Here we present estimated Vickers hardness, volume per atom and transverse speed of sound for 16 crystals that contain gallium, all calculated with PET-OMAD-S in UPET.

| crystal | structure | estimated Vickers hardness (GPa) | volume per atom (Å³) | transverse speed of sound (km/s) |
|---|---|---|---|---|
| GaIn4Sb3P2 | Cm | 3 | 29.3 | 2.050 |
| AlGa2In3Sb6 | C222 | 4 | 31.6 | 2.066 |
| AlGa3Sb4 | P-4m2 | 4 | 28.7 | 2.267 |
| AlGaIn4As6 | P3m1 | 4 | 26.4 | 2.283 |
| AlGa2In2As5 | R3m | 5 | 25.0 | 2.421 |
| Al2GaInSb2P2 | Cm | 4 | 25.5 | 2.554 |
| Al4Ga2Sb3As3 | Cm | 5 | 25.7 | 2.624 |
| Al2GaSb2P | P3m1 | 4 | 25.8 | 2.636 |
| AlGa2As3 | I-4m2 | 6 | 22.8 | 2.781 |
| Ga4InAs2P3 | Cm | 6 | 22.1 | 2.785 |
| AlGa2As3 | P3m1 | 6 | 22.8 | 2.789 |
| AlGa2As2P | Imm2 | 6 | 21.9 | 2.957 |
| AlGaIn4N6 | Cm | 10 | 13.9 | 3.248 |
| AlGaAsN | P222_1 | 8 | 16.1 | 3.294 |
| Ga3In2N5 | R3m | 11 | 13.0 | 3.310 |
| Ga3InB2P6 | P3m1 | 7 | 17.8 | 3.444 |

Crystals with a higher transverse speed of sound tend to have a smaller volume per atom. The trend does not hold for Al2GaSb2P and AlGa2In2As5. Although Al2GaSb2P has the higher transverse speed of sound (2.636 km/s versus 2.421 km/s), its volume per atom of 25.8 Å³ is larger than the 25.0 Å³ of AlGa2In2As5.